## Band gap and mean nearest-neighbour distance of crystals of space group P6_3/mmc

The table lists the band gap and mean nearest-neighbour distance of 6 crystals of space group P6_3/mmc, calculated with WC in SIESTA 5.4.2.

```
crystal  band gap (eV)  mean nearest-neighbour distance (Å)
Ba3BiN            0.65                                 2.90
Li3Sb             0.46                                 2.71
InSn2N            0.00                                 2.64
Li3As             0.66                                 2.56
Li3P              0.71                                 2.49
Li3N              1.28                                 2.07
```

The band gap is largest for Li3N and smallest for InSn2N, at 1.28 eV and 0.00 eV. A larger mean nearest-neighbour distance tends to go with a smaller band gap. Compare Ba3BiN with InSn2N: mean nearest-neighbour distance 2.90 Å against 2.64 Å, band gap 0.65 eV against 0.00 eV. The mean nearest-neighbour distance of Ba3BiN is larger, and still its band gap is larger.